We report the calculated maximum zone-centre phonon frequency without LO shift and minimum optical phonon frequency of 13 crystals of space group F-43m. All values come from MACE-MPA-0+D3(BJ) runs in MACE.

| crystal | max. phonon at Γ, no LO shift (cm⁻¹) | min. optical phonon at Γ (cm⁻¹) |
|---|---|---|
| TiMnIrGe | 270 | 177 |
| SrMgFeH6 | 1871 | 162 |
| ZnGa4CdO8 | 719 | 119 |
| AlInBi2 | 253 | 22 |
| CaSO4 | 1062 | −66 |
| ZnTeO4 | 830 | −99 |
| HgSO4 | 1054 | −125 |
| SnSiO4 | 1045 | −139 |
| CaTaNbO6 | 963 | −179 |
| CaTaSbO6 | 925 | −180 |
| SrLaTaZnO6 | 854 | −236 |
| BaLiTiNbO6 | 843 | −239 |
| SrLaNbZnO6 | 837 | −241 |

With 1871 cm⁻¹, SrMgFeH6 shows the highest maximum zone-centre phonon frequency without LO shift. AlInBi2 shows the lowest, with 253 cm⁻¹. Knowing the maximum zone-centre phonon frequency without LO shift of a crystal in this table says little about its minimum optical phonon frequency. The 3 crystals that contain strontium have a mean maximum zone-centre phonon frequency without LO shift of 1187 cm⁻¹, the others one of 796 cm⁻¹. In the table of phonon frequencies, a negative value represents an imaginary frequency. Such a mode shows that the structure is unstable in the given form.